For 18 crystals that contain cobalt, the maximum lasting d-shell moment and maximum instantaneous d-shell moment were calculated with PBEsol+DMFT in w2dynamics. The values are given below. Relaxation of the structures had been done with PBEsol in advance. The calculations assume a paramagnet at 600 K. The mean atomic mass requires no calculation beyond the formula.

\begin{tabular}{lrrrr}
\hline
crystal & structure & max. lasting moment of a d shell (μB) & mean atomic mass (u) & max. instantaneous moment of a d shell (μB) \\
\hline
CoCN2 & P6\_3/mmc & 0.29 & 24.74 & 1.327 \\
MnAlCo2 & Heusler & 3.19 & 49.95 & 3.422 \\
MnCo2Si & Heusler & 3.27 & 50.22 & 3.479 \\
Mn2AlCo4Ge & P4/nmm & 3.33 & 55.65 & 3.528 \\
MnFeCo2Ni & Fmm2 & 1.73 & 57.47 & 2.569 \\
Al2InFe3Co6 & Immm & 2.56 & 57.49 & 2.771 \\
CoNi5 & C2/m & 1.29 & 58.73 & 1.754 \\
Co5Ni4 & I4/mmm & 0.94 & 58.83 & 1.651 \\
GaFe3Co4 & P4/mmm & 2.45 & 59.12 & 2.704 \\
ZnFeCo2 & Heusler & 2.44 & 59.77 & 2.677 \\
MnCo2Ge & Heusler & 3.37 & 61.36 & 3.553 \\
Co3Cu5 & P2/m & 1.05 & 61.82 & 1.646 \\
Co6CuPd & Pmm2 & 0.90 & 65.45 & 1.649 \\
TiCo2Sn & Heusler & 0.53 & 71.11 & 1.592 \\
Mn4Co2SiPb & P-4m2 & 3.06 & 71.61 & 3.319 \\
TiNb2Co4Ag & R-3m & 0.54 & 72.16 & 1.749 \\
Co3Pd2 & P-3m1 & 1.23 & 77.93 & 1.775 \\
CoRu5Sn6 & C2/m & 0.98 & 106.38 & 1.564 \\
\hline
\end{tabular}

A tendency is seen for the maximum instantaneous d-shell moment to be larger in crystals whose maximum lasting d-shell moment is larger. An exception is Co3Cu5: its maximum lasting d-shell moment is larger than that of TiNb2Co4Ag (1.05 μB against 0.54 μB), yet its maximum instantaneous d-shell moment is smaller (1.646 μB against 1.749 μB). The largest maximum lasting d-shell moment in the table is found for MnCo2Ge (3.37 μB), the smallest for CoCN2 (0.29 μB).